Calculated values of distance to the site's neighbours and substitution energy follow for 6 phosphorus-doped crystals. Method: PBEsol. Program: VASP.

```
crystal    crystal structure                                                               defect  mean distance to neighbours (Å)  substitution energy (eV)
Zr3TiN4               P4/mmm                                            P-doped, cell of 32 atoms                            2.395                      3.79
ZnSe                    Imm2  P-doped, −0.75% biaxial strain in the (110) plane, cell of 32 atoms                            2.290                      1.76
CdPbTeSe                 R3m    P-doped, +3% biaxial strain in the (0001) plane, cell of 28 atoms                            2.791                      1.28
InCo3SnS2               R-3m                                            P-doped, cell of 28 atoms                            2.431                      0.79
Si7Sn                  P-43m                                            P-doped, cell of 32 atoms                            2.350                      0.29
Si3Ge                   P3m1                                            P-doped, cell of 36 atoms                            2.373                      0.29
```

The smallest distance to the site's neighbours is that of P-doped ZnSe, 2.290 Å. The largest is that of P-doped CdPbTeSe, 2.791 Å. The substitution energy and the distance to the site's neighbours show no obvious connection here. Only neutral defects are considered. Atoms added or removed are exchanged with the pure elements.